**A comparison of volume per atom, formation energy and maximum atomic spin moment in crystals that contain magnesium**

For this report, 12 crystals that contain magnesium were studied. Their volume per atom, formation energy and maximum atomic spin moment, as calculated with PBE in VASP, are shown in the table. The mean atomic mass does not come from the calculations, since it is fixed by the chemical formula.

```json
[
  {"crystal": "Mg3Ni20B6", "structure": "Fm-3m", "volume per atom (Å³)": 10.1, "formation energy (eV/atom)": -0.31, "max. spin moment of an atom (μB)": 0.00, "mean atomic mass (u)": 45},
  {"crystal": "MgFe3C2", "structure": "P6/mmm", "volume per atom (Å³)": 9.8, "formation energy (eV/atom)": 0.08, "max. spin moment of an atom (μB)": 0.50, "mean atomic mass (u)": 36},
  {"crystal": "MgMnGe4", "structure": "I4/mcm", "volume per atom (Å³)": 17.0, "formation energy (eV/atom)": -0.03, "max. spin moment of an atom (μB)": 0.45, "mean atomic mass (u)": 62},
  {"crystal": "Mg4MnTlCd", "structure": "P-1", "volume per atom (Å³)": 21.5, "formation energy (eV/atom)": 0.09, "max. spin moment of an atom (μB)": 3.77, "mean atomic mass (u)": 67},
  {"crystal": "La5Mg11Co6", "structure": "Cmmm", "volume per atom (Å³)": 22.1, "formation energy (eV/atom)": -0.07, "max. spin moment of an atom (μB)": 0.59, "mean atomic mass (u)": 60},
  {"crystal": "Mg4NiPt4Sn6", "structure": "R3m", "volume per atom (Å³)": 21.2, "formation energy (eV/atom)": -0.57, "max. spin moment of an atom (μB)": 0.00, "mean atomic mass (u)": 110},
  {"crystal": "Na2Mg2GaNi", "structure": "Fmmm", "volume per atom (Å³)": 21.2, "formation energy (eV/atom)": 0.09, "max. spin moment of an atom (μB)": 0.00, "mean atomic mass (u)": 37},
  {"crystal": "Cs2Mg5V2Sn", "structure": "I4/mmm", "volume per atom (Å³)": 33.6, "formation energy (eV/atom)": 0.48, "max. spin moment of an atom (μB)": 3.08, "mean atomic mass (u)": 61},
  {"crystal": "MgNiGe", "structure": "Pnma", "volume per atom (Å³)": 15.3, "formation energy (eV/atom)": -0.37, "max. spin moment of an atom (μB)": 0.00, "mean atomic mass (u)": 52},
  {"crystal": "SrMg2Co9", "structure": "P6_3/mmc", "volume per atom (Å³)": 14.0, "formation energy (eV/atom)": 0.10, "max. spin moment of an atom (μB)": 1.71, "mean atomic mass (u)": 56},
  {"crystal": "Mg3FeB8", "structure": "Cmmm", "volume per atom (Å³)": 8.9, "formation energy (eV/atom)": -0.11, "max. spin moment of an atom (μB)": 1.52, "mean atomic mass (u)": 18},
  {"crystal": "Mg13Al4Ni12", "structure": "I-43m", "volume per atom (Å³)": 15.0, "formation energy (eV/atom)": -0.11, "max. spin moment of an atom (μB)": 0.00, "mean atomic mass (u)": 39}
]
```

When the crystals are compared, those with a larger maximum atomic spin moment usually also show a higher formation energy, though there may be exceptions. An exception is Mg3FeB8: its maximum atomic spin moment is larger than that of Na2Mg2GaNi (1.52 μB against 0.00 μB), yet its formation energy is lower (-0.11 eV/atom against 0.09 eV/atom). For the crystals that contain nickel, 5 in total, the mean maximum atomic spin moment is 0.00 μB. For the rest it is 1.66 μB. Whether all of these crystals can be made is not something these calculations can show. Some of them exist only on paper.